Listed are 9 tin-doped crystals that contain oxygen with their substitution energy, change in volume per atom and distance to the site's neighbours, all calculated with SevenNet-0 as implemented in SevenNet.

```
crystal,crystal structure,defect,substitution energy (eV),change in volume (%),mean distance to neighbours (Å)
ScZnAlO4,R3m,"Sn-doped, cell of 28 atoms",5.18,4.3,2.08
Sr2CuAsO6,Fm-3m,"Sn-doped, cell of 40 atoms",0.65,2.6,2.04
GaCuO2,P6_3/mmc,"Sn-doped, cell of 32 atoms",1.54,3.1,2.09
ScAlGa2O6,R3,"Sn-doped, cell of 40 atoms",4.58,3.0,2.09
MgZn3Cd2O6,Cm,"Sn-doped, cell of 36 atoms",0.02,0.6,2.14
AlGaCu2O4,P-3m1,"Sn-doped, cell of 32 atoms",1.83,2.8,2.08
Al3InO6,R3,"Sn-doped, cell of 40 atoms",0.85,0.2,2.14
RuO2,P4_2/mnm,"Sn-doped, cell of 24 atoms",-1.25,2.3,2.09
ScAlIn2O6,R3,"Sn-doped, cell of 40 atoms",3.65,2.9,2.11
```

Among these crystals, the highest substitution energy belongs to Sn-doped ScZnAlO4 and the lowest substitution energy to Sn-doped RuO2. Where the substitution energy is higher, the change in volume per atom is mostly larger too.

Sn-doped Al3InO6 and Sn-doped RuO2 go against this tendency: Sn-doped Al3InO6 has the higher substitution energy (0.85 eV against -1.25 eV), yet its change in volume per atom is smaller (0.2 % against 2.3 %). Sn-doped ScAlIn2O6 is also an exception: its substitution energy of 3.65 eV is higher than the 1.54 eV of Sn-doped GaCuO2, yet its change in volume per atom of 2.9 % is smaller than that of Sn-doped GaCuO2 (3.1 %). The mean substitution energy is 4.47 eV for the 3 crystals that contain scandium and 0.61 eV for all others.